Here we have 11 films with (010) faces, and the table gives their mean nearest-neighbour distance and surface energy as we calculate them with PET-OMAD-S in UPET.

| crystal | crystal structure | film | mean nearest-neighbour distance (Å) | surface energy (J/m²) |
|---|---|---|---|---|
| WMo2(010) | Cmmm | 19.8 Å | 2.6832 | 3.2 |
| NbMo5(010) | Cmmm | 13.3 Å | 2.6773 | 3.0 |
| HfNi(010) | Cmcm | 14.6 Å | 2.5921 | 1.6 |
| Ca2PbO4(010) | Pbam | 5.0 Å | 2.1761 | 1.1 |
| Al3Ga2As2P3(010) | Cm | 3.9 Å | 2.3219 | 0.7 |
| TaNbO5(010) | P2_1/m | 7.7 Å | 1.8691 | 0.7 |
| Sr2Si(010) | Pnma | 7.7 Å | 3.0271 | 0.6 |
| AuSe(010) | C2/m | 3.8 Å | 2.4161 | 0.6 |
| SiGe2Pb(010) | Pmn2_1 | 8.5 Å | 2.4411 | 0.6 |
| Ge3TeSeS(010) | Cm | 4.0 Å | 2.5336 | 0.3 |
| RbK2Cl3(010) | Immm | 6.4 Å | 3.1055 | 0.1 |

Surface energy goes up and down with no clear relation to mean nearest-neighbour distance in these crystals.